**Table of lattice parameter b, transverse speed of sound, formation energy and shear modulus for crystals of space group F222**

The table holds calculated lattice parameter b, transverse speed of sound, formation energy and shear modulus. It covers 10 crystals of space group F222. The calculations used PET-OMAD-S in UPET 0.3.1.

\begin{tabular}{lrrrr}
\hline
crystal & b (Å) & transverse speed of sound (km/s) & formation energy (eV/atom) & shear modulus (GPa) \\
\hline
TiNbSi4 & 8.2591 & 4.75 & -0.67 & 112 \\
ZrHfSi4 & 8.5282 & 3.51 & -0.63 & 81 \\
HfTaSi4 & 8.3906 & 3.57 & -0.59 & 111 \\
TiNbSi2Ge2 & 8.4396 & 4.06 & -0.56 & 105 \\
TiTaSi2Ge2 & 8.4354 & 3.66 & -0.51 & 107 \\
TiNbGe4 & 8.5725 & 3.52 & -0.49 & 95 \\
TiVSi2Ge2 & 8.2477 & 4.25 & -0.48 & 108 \\
ScTaAl2As2 & 8.7289 & 3.22 & -0.46 & 74 \\
ScTaIn2As2 & 9.0810 & 2.49 & -0.25 & 55 \\
CdHgP4 & 10.8369 & 2.09 & -0.04 & 24 \\
\hline
\end{tabular}

As a rule, the lattice parameter b is smaller where the shear modulus is higher. The rule is not strict. An exception: TiNbSi4 has a higher shear modulus than TiVSi2Ge2 (112 GPa against 108 GPa). Its lattice parameter b is larger all the same (8.2591 Å against 8.2477 Å). Series: TiVSi2Ge2 108 GPa, TiNbSi2Ge2 105 GPa, TiTaSi2Ge2 107 GPa. One element is replaced by the next one down its group. The shear modulus shows no steady trend. Split the table. The 6 crystals that contain silicon average 104 GPa in shear modulus. The others average 62 GPa.